### Films with (111) faces: mean nearest-neighbour distance and surface energy

Below are mean nearest-neighbour distance and surface energy of 13 films with (111) faces. We calculated them with MACE at the MACE-MPA-0 level.

```
crystal	crystal structure	film	mean nearest-neighbour distance (Å)	surface energy (J/m²)
K(111)	bcc	7.6 Å	4.5817	0.08
In(111)	bcc	7.7 Å	3.1942	0.37
Mg3Cd(111)	Cu3Au type	10.2 Å	3.1391	0.53
Te(111)	Pm-3m	10.9 Å	3.0952	0.26
Pd(111)	fcc	17.9 Å	2.7998	1.35
MnPt3(111)	Cu3Au type	20.1 Å	2.7644	1.69
Al3Rh(111)	Cu3Au type	4.4 Å	2.7192	0.89
Mo(111)	bcc	7.2 Å	2.6021	3.25
Co(111)	fcc	10.0 Å	2.4406	2.26
Co3Cu(111)	Cu3Au type	4.1 Å	2.4364	1.87
Ru2P(111)	antifluorite	15.8 Å	2.3913	1.67
Fe(111)	bcc	4.9 Å	2.3858	2.68
Cu2O(111)	Pn-3m	7.3 Å	1.8593	0.79
```

Where the mean nearest-neighbour distance is larger, the surface energy is usually lower. Mo(111) breaks the pattern when set beside Cu2O(111). Its mean nearest-neighbour distance is larger (2.6021 Å against 1.8593 Å). Its surface energy, however, is higher (3.25 J/m² against 0.79 J/m²).